# Films with (100) faces: work function and surface energy

We calculated work function and surface energy for 7 films with (100) faces. All values come from PBEsol calculations carried out in VASP 6.6.1.

| crystal | crystal structure | film | work function (eV) | surface energy (J/m²) |
|---|---|---|---|---|
| HfWTe8(100) | P422 | 19.4 Å | 4.9 | 0.22 |
| Ga3Sb2N(100) | I-4m2 | 3.9 Å | 4.4 | 0.33 |
| Ga(100) | Cmce | 6.8 Å | 4.6 | 0.65 |
| TaGa3(100) | I4/mmm | 5.7 Å | 4.5 | 1.76 |
| Ti2InNi2(100) | P4_2/mnm | 13.7 Å | 3.9 | 2.15 |
| TiNiGe(100) | Pnma | 12.3 Å | 3.0 | 2.53 |
| VIr3(100) | I4/mmm | 3.8 Å | 5.1 | 3.33 |

The surface energy and the work function vary largely independently of one another across the table. In work function, the table spans from TiNiGe(100), at 3.0 eV, up to VIr3(100), at 5.1 eV.